The following table contains calculated values of the formation energies for 16 crystals that contain molybdenum. The calculations were performed in CP2K with PBE. It should be kept in mind that the mean atomic mass follows from the composition and was not calculated.

```
crystal     structure  formation energy (eV/atom)  mean atomic mass (u)
Al2MoO6      P4_2/mnm                      -2.439                  27.3
ReWMoO9          P3m1                      -1.941                  50.8
Ga2MoO6      P4_2/mnm                      -1.746                  36.8
Ti3Mo2N5         Immm                      -1.159                  40.6
Ti2MoCN2         Imm2                      -1.096                  38.6
NbMoCN         P6_3mc                      -0.558                  53.7
VMoN2          P4/mmm                      -0.541                  43.7
Zr2Rh3Mo         R-3m                      -0.511                  97.9
Mo5Si3         I4/mcm                      -0.382                  70.5
TiRu2Mo        P4/mmm                      -0.273                  86.5
W2MoN3          P-62m                      -0.271                  84.3
WMoN2            Imm2                      -0.251                  77.0
W2MoC3            R32                      -0.234                  83.3
Al3CuIrMo3       P3m1                      -0.093                  78.1
HfVMo2           P2/m                       0.019                 105.3
NbRuMo2       Heusler                       0.092                  96.5
```

Of the crystals in the table, NbRuMo2 has the highest formation energy, at 0.092 eV/atom, and Al2MoO6 has the lowest, at -2.439 eV/atom. A tendency is apparent: where the mean atomic mass is higher, the formation energy is usually higher as well. The tendency is not followed by Zr2Rh3Mo and Al3CuIrMo3. Here Zr2Rh3Mo has the higher mean atomic mass, 97.9 u compared with 78.1 u, while its formation energy of -0.511 eV/atom is lower than the value of -0.093 eV/atom for Al3CuIrMo3.